**Crystals that contain tin: band gap and density**

The table below lists the band gap and density of 10 crystals that contain tin, calculated with r2SCAN+D3(BJ) in the unnamed code. We did not compute the mean atomic mass. It was obtained from the chemical formula.

```
crystal     structure  mean atomic mass (u)  band gap (eV)  density (g/cm³)
PtSnTe4          P3m1                137.36            0.0             7.99
SnS2         P6_3/mmc                 60.94            0.5             4.45
Si2Ge3SnN8         Pm                 36.06            2.8             4.89
SnS2           P6_3mc                 60.94            1.6             4.39
GeSn2N4        P2_1/m                 52.30            1.0             5.77
SnTeS             R3m                 92.79            0.0             5.77
Cu2AuSn3           Cm                113.37            0.0             9.55
MgSnO2           P4mm                 43.75            1.9             4.20
CdSn5O6          Pmm2                 66.83            0.0             6.61
Sn6As3P          R-3m                 96.80            0.0             5.44
```

Crystals with a larger band gap mostly had a lower mean atomic mass, though not in every case. An exception to this was found in SnS2 (P6_3mc) compared with GeSn2N4: 1.6 eV against 1.0 eV for the band gap, which is larger for SnS2 (P6_3mc), but 60.94 u against 52.30 u for the mean atomic mass, which is higher for SnS2 (P6_3mc).